The table lists density of states near the Fermi level, outward shift of the neighbours and maximum shift of a host atom for 8 point defects in crystals that contain vanadium, calculated with PBEsol in Quantum ESPRESSO 7.5.

```
crystal   crystal structure                                                                 defect  DOS within 0.4 eV of the Fermi level (states/eV per atom)  mean outward shift of neighbours (Å)  max. shift of a host atom (Å)
V2RuMo              Heusler                                           Ru vacancy, cell of 31 atoms                                                      0.649                                   0.0                          0.037
TaNb2VO8               Cmm2                              O vacancy (site 4 of 4), cell of 23 atoms                                                      0.452                                   0.1                          0.213
VMoN2                 P-6m2                                            V vacancy, cell of 31 atoms                                                      0.481                                   0.0                          0.134
TiVCN                P4/mmm                                      N-on-C antisite, cell of 32 atoms                                                      0.496                                   0.1                          0.094
V13Ni3               P4/mmm                             Ni vacancy (site 1 of 3), cell of 31 atoms                                                      1.183                                  -0.1                          0.115
HfVN2                 P-6m2  V vacancy, +2.4% biaxial strain in the (0001) plane, cell of 35 atoms                                                      0.432                                   0.1                          0.173
V2N                   P-31m                              N vacancy (site 2 of 2), cell of 26 atoms                                                      0.697                                   0.0                          0.024
V2C               CdI2 type                                            C vacancy, cell of 26 atoms                                                      0.743                                   0.1                          0.068
```

The table shows density of states near the Fermi level falling as maximum shift of a host atom rises. Crystals with a larger maximum shift of a host atom mostly have a lower density of states near the Fermi level. An exception: the Ni vacancy in V13Ni3 has a larger maximum shift of a host atom than the Ru vacancy in V2RuMo (0.115 Å, 0.037 Å), while its density of states near the Fermi level of 1.183 states/eV per atom is higher than the 0.649 states/eV per atom of the Ru vacancy in V2RuMo.